The mean nearest-neighbour distance, density and formation energy of some crystals of two elements

The table lists the mean nearest-neighbour distance, density and formation energy of 14 crystals of two elements. All values were calculated with PET-MAD-S 1.6 in UPET 0.3.1.

```
crystal,mean nearest-neighbour distance (Å),density (g/cm³),formation energy (eV/atom)
AlIn6 (C2/m),3.063,6.85,0.0650
CdSb2 (P2_1/m),2.966,6.94,0.0526
SiGe3 (P6_3mc),2.415,4.61,0.0133
TaV6 (I4/mmm),2.621,8.11,0.0053
W2Mo (Cmme),2.740,16.13,-0.0012
AgPd3 (Cu3Au type),2.800,11.42,-0.0104
Al2Cu (I4/mcm),2.511,4.49,-0.1552
PtSi (rock salt),2.508,11.75,-0.3166
PdAs2 (Pa-3),2.457,7.67,-0.3381
AlRu (WC type),2.559,7.64,-0.4484
NbAl3 (I4/mmm),2.714,4.58,-0.4723
BaN2 (C2/c),1.694,5.04,-0.7159
BaAu2 (P6/mmm),3.028,10.41,-0.8261
CaCl2 (fluorite),2.901,2.45,-2.7146
```

The density does not tell us much about the formation energy in this table. There is no clear pattern. In the table, the density ranges from 2.45 g/cm³ for CaCl2 to 16.13 g/cm³ for W2Mo. So W2Mo has the highest density and CaCl2 the lowest density.